For 13 crystals of four elements, Poisson's ratio, elastic constant C12 and transverse speed of sound were computed using SevenNet-l3i5 in SevenNet, and the results are collected below.

| crystal | structure | Poisson's ratio | C12 (GPa) | transverse speed of sound (km/s) |
|---|---|---|---|---|
| La2HgSnO6 | R-3 | 0.406 | 113 | 1.53 |
| Al3CoNiPt | P4mm | 0.401 | 164 | 2.12 |
| MgBeGe2As4 | I-4 | 0.346 | 49 | 2.13 |
| TiNbPb2O6 | R3m | 0.302 | 83 | 2.58 |
| Al4Sb2AsP | R3m | 0.304 | 36 | 2.65 |
| ZnIn2SnO6 | R-3 | 0.316 | 114 | 2.80 |
| LaTaGe2O8 | I-4m2 | 0.339 | 61 | 3.04 |
| Ca2LaRuO6 | R-3 | 0.306 | 100 | 3.30 |
| MgZn2SiO5 | P4/nmm | 0.343 | 86 | 3.45 |
| NbVCN | P3m1 | 0.357 | 256 | 3.84 |
| Mg2AlGa3O8 | R-3m | 0.302 | 118 | 4.03 |
| Li2NbVO6 | R-3 | 0.262 | 68 | 4.37 |
| Al4CN2O | I-42m | 0.283 | 146 | 5.32 |

For these entries, transverse speed of sound and elastic constant C12 appear unrelated. With transverse speeds of sound of 2.12 km/s and 2.13 km/s, Al3CoNiPt and MgBeGe2As4 are close, but their elastic constants C12 of 164 GPa and 49 GPa are not. The elastic constant C12 ranges from 36 GPa for Al4Sb2AsP to 256 GPa for NbVCN.